Listed are 13 crystals of space group Pmmm. For each, density, density of states near the Fermi level and net spin moment per atom were calculated with PBE, using VASP 6.6.1.

| crystal | density (g/cm³) | DOS within 0.2 eV of the Fermi level (states/eV per atom) | net moment per atom (μB) |
|---|---|---|---|
| Fe2CoNi | 8.41 | 1.002 | 1.8 |
| Fe2Ni5Cu | 8.63 | 0.762 | 1.1 |
| Ni3Pt | 12.60 | 1.594 | 0.6 |
| Mn2ZnAl4Ni | 5.31 | 0.423 | 0.6 |
| MnCoNiPd | 9.12 | 1.087 | 1.5 |
| MnFeCo5Pt | 10.44 | 1.195 | 1.8 |
| Ni5Pt | 11.46 | 1.637 | 0.6 |
| CaMnSO | 3.38 | 0.353 | 1.0 |
| MnRu3 | 11.13 | 1.109 | 0.4 |
| MnFeNiPt | 11.55 | 1.072 | 1.8 |
| FeNiPt2 | 15.30 | 1.056 | 1.1 |
| SrFeSO | 4.24 | 0.491 | 0.8 |
| Mn2Al4NiHg | 6.90 | 0.479 | 0.5 |

The data show a general tendency for density to increase as density of states near the Fermi level increases. One exception: density of states near the Fermi level is 1.195 states/eV per atom for MnFeCo5Pt and 1.056 states/eV per atom for FeNiPt2, while density is 10.44 g/cm³ for MnFeCo5Pt and 15.30 g/cm³ for FeNiPt2, so the density of MnFeCo5Pt is lower despite its higher density of states near the Fermi level. Another case: MnRu3 has a higher density of states near the Fermi level than MnFeNiPt (1.109 states/eV per atom vs. 1.072 states/eV per atom), while the density of MnRu3 (11.13 g/cm³) is lower than that of MnFeNiPt (11.55 g/cm³).

Not all of these crystals are necessarily makeable. The calculations do not address this, and some crystals exist only on paper.